The lattice parameter a and band gap of crystals of space group P1 that contain oxygen from calculations

This table gives calculated lattice parameter a and band gap for 9 crystals of space group P1 that contain oxygen. All values come from r2SCAN+D3(BJ)-ATM calculations that we run in the unnamed code.

| crystal | a (Å) | band gap (eV) |
|---|---|---|
| SiO2 | 4.90 | 6.55 |
| Si3GeO8 | 4.92 | 5.78 |
| SiGeO4 | 4.95 | 5.20 |
| TiSi2GeN4O2 | 5.02 | 3.23 |
| ZrHf3O8 | 5.03 | 4.67 |
| Zr3HfO8 | 5.05 | 4.45 |
| GeO2 | 5.14 | 4.45 |
| Y2TaNbO8 | 5.16 | 3.20 |
| TaNbO5 | 7.00 | 3.16 |

At 6.55 eV, the band gap of SiO2 is the largest band gap in the table. The smallest band gap belongs to TaNbO5, with 3.16 eV. Most crystals follow one pattern here: the larger the band gap, the smaller the lattice parameter a. The trend breaks for Zr3HfO8 and TiSi2GeN4O2. Although the band gap of Zr3HfO8 is larger (4.45 eV, compared with 3.23 eV for TiSi2GeN4O2), the lattice parameter a of Zr3HfO8 is larger (5.05 Å, compared with 5.02 Å). For the band gap, we find a mean of 5.19 eV among the 4 crystals that contain silicon and a mean of 3.99 eV among the others. With a band gap of 3.20 eV for Y2TaNbO8 and 3.16 eV for TaNbO5, the two crystals are almost equal in this respect, yet the lattice parameter a is 5.16 Å for Y2TaNbO8 and 7.00 Å for TaNbO5.